Listed below are the minimum direct gaps of 13 crystals that contain zirconium. The values were calculated with VASP at the HSE06 level. The geometries used here were obtained from an earlier relaxation with PBE. Unlike the other quantities, the mean atomic mass is fixed by the chemical formula and requires no calculation.

| crystal | minimum direct gap (eV) | mean atomic mass (u) |
|---|---|---|
| Zr4Co4BiSb3 (P-43m) | 1.47 | 97.9 |
| ZrSi2PbO8 (Pmmm) | 1.76 | 40.2 |
| ZrGeO4 (Cmmm) | 2.95 | 38.0 |
| ZrSnPb2O6 (Cm) | 3.54 | 72.0 |
| ZrSnPb2O6 (Fm-3m) | 3.67 | 72.0 |
| Zr2HfGeO8 (Imm2) | 3.73 | 46.8 |
| BaCaZrTiO6 (F-43m) | 3.89 | 41.2 |
| ZrGeO4 (P-42_1m) | 4.04 | 38.0 |
| Ba3ZrTi2O9 (Amm2) | 4.06 | 49.5 |
| ZrSiN2O (Cm) | 4.13 | 32.7 |
| ZrSnO4 (I4_1/amd) | 4.19 | 45.7 |
| Zr2HfTiO8 (Pm) | 4.60 | 44.7 |
| SrZrO3 (R3m) | 5.45 | 45.4 |

The minimum direct gap and the mean atomic mass of the listed crystals do not appear to be correlated in any clear way.

Whether all of these crystals can be synthesised is not established by calculations of this kind, and some are known only in theory.